**Effective electron mass, mean nearest-neighbour distance, effective hole mass and density for crystals that contain germanium**

This table lists effective electron mass, mean nearest-neighbour distance, effective hole mass and density for 10 crystals that contain germanium. All values were calculated with PBE in VASP.

| crystal | structure | electron mass (mₑ) | mean nearest-neighbour distance (Å) | hole mass (mₑ) | density (g/cm³) |
|---|---|---|---|---|---|
| ZrTa2GeO8 | P-4m2 | 0.77 | 2.07 | 1.47 | 8.02 |
| Hf2SiGeO8 | C2/m | 0.38 | 1.89 | 1.79 | 7.48 |
| Hf4SiGeSn2O16 | P-4m2 | 0.47 | 1.88 | 1.54 | 7.32 |
| HfSiGe4N8 | C2/m | 0.19 | 1.94 | 0.40 | 6.83 |
| GeSn3O8 | C2/m | 0.16 | 1.99 | 1.50 | 6.49 |
| LaTaSiGeO8 | I-4m2 | 0.61 | 1.81 | 1.31 | 5.98 |
| ZrGeTe4 | Cmc2_1 | 0.35 | 2.76 | 0.43 | 5.82 |
| GeSiC2 | P3m1 | 0.33 | 1.93 | 0.53 | 4.57 |
| Si6GeC5 | P31m | 0.32 | 1.95 | 0.53 | 3.49 |
| Si14GeSn | P-42m | 0.27 | 2.39 | 0.21 | 2.83 |

A higher density tends to go with a larger effective hole mass. HfSiGe4N8 and GeSiC2 are one exception to this. The density of HfSiGe4N8 is higher (6.83 g/cm³ against 4.57 g/cm³). Its effective hole mass is smaller (0.40 mₑ against 0.53 mₑ).

The mean effective hole mass is 1.52 mₑ for the 5 crystals that contain oxygen. For the remaining crystals it is 0.42 mₑ. The effective hole mass ranges from 0.21 mₑ for Si14GeSn to 1.79 mₑ for Hf2SiGeO8.